Calculated formation energy and lattice parameter a of crystals with the wurtzite structure that contain arsenic

This entry covers 8 crystals with the wurtzite structure that contain arsenic. Their formation energy and lattice parameter a were calculated with PET-MAD-S 1.6, using UPET 0.3.1.

```
crystal  formation energy (eV/atom)  a (Å)
BiAs                         0.1944  5.051
InAs                        -0.3743  4.304
CdAs                         0.1298  4.009
AlAs                        -0.6065  4.008
GaAs                        -0.4317  3.996
BAs                         -0.0827  3.373
TaAs                         0.0910  3.094
WAs                          0.4936  3.015
```

The lattice parameter a is largest for BiAs, with 5.051 Å. It is smallest for WAs, with 3.015 Å. In this set, the lattice parameter a does not follow the formation energy in any clear way.